## Calculated minimum optical phonon frequency, band gap and maximum zone-centre phonon frequency without LO shift of crystals of space group R3m

The minimum optical phonon frequency, band gap and maximum zone-centre phonon frequency without LO shift listed here for 13 crystals of space group R3m are calculated values (optB88-vdW, SIESTA 5.4.2).

| crystal | min. optical phonon at Γ (cm⁻¹) | band gap (eV) | max. phonon at Γ, no LO shift (cm⁻¹) |
|---|---|---|---|
| InBN2 | 141 | 0.824 | 1134 |
| TiSiC2 | 167 | 1.287 | 733 |
| PdPtS2 | 119 | 0.000 | 297 |
| GaBAsP | 99 | 0.890 | 695 |
| Cd2AsI | 34 | 0.000 | 210 |
| NbSbF | 60 | 0.000 | 409 |
| SiSnC2 | 171 | 1.068 | 782 |
| GaBN2 | 258 | 3.014 | 1058 |
| Hg2TeSe | 13 | 0.000 | 164 |
| InBSbP | 64 | 0.545 | 662 |
| MoTeS | 154 | 0.443 | 396 |
| Cd2AsBr | 28 | 0.000 | 207 |
| Zn4TeSe3 | 25 | 0.439 | 243 |

Sorting by maximum zone-centre phonon frequency without LO shift roughly sorts by band gap as well, with larger band gaps mostly among crystals of higher maximum zone-centre phonon frequency without LO shift. Not every pair fits. Although the maximum zone-centre phonon frequency without LO shift of InBN2 is higher than that of TiSiC2 (1134 cm⁻¹, 733 cm⁻¹), its band gap, 0.824 eV, is smaller than the 1.287 eV of TiSiC2. Crystals that contain boron (4 in the table) average 1.318 eV in band gap, while the others average 0.360 eV.